I computed the mean nearest-neighbour distance and density of 8 crystals with the fluorite structure at the CHGNet 0.3.0 level with the chgnet package, and the table below summarizes the values. I derived the mean atomic mass from the chemical formula, not from the calculations.

```
crystal,mean nearest-neighbour distance (Å),density (g/cm³),mean atomic mass (u)
PtSn2,2.82,10.4,144.2
TbH2,2.27,7.5,53.6
CeO2,2.37,7.0,57.4
MgF2,2.17,3.3,20.8
VH2,1.82,4.8,17.7
CaF2,2.39,3.1,26.0
BaF2,2.72,4.7,58.4
SrF2,2.54,4.1,41.9
```

Looking at the mean nearest-neighbour distances and mean atomic masses together, a larger mean nearest-neighbour distance is mostly accompanied by a higher mean atomic mass. The tendency does not hold for CaF2 and TbH2. The mean nearest-neighbour distance of CaF2 is larger (2.39 Å, against 2.27 Å for TbH2). Its mean atomic mass is lower (26.0 u, against 53.6 u). Of the crystals in the table, PtSn2 has the largest mean nearest-neighbour distance (2.82 Å) and VH2 the smallest (1.82 Å). The mean nearest-neighbour distance rises steadily as one element is replaced by the next heavier member of its group (MgF2 2.17 Å, CaF2 2.39 Å, SrF2 2.54 Å, BaF2 2.72 Å).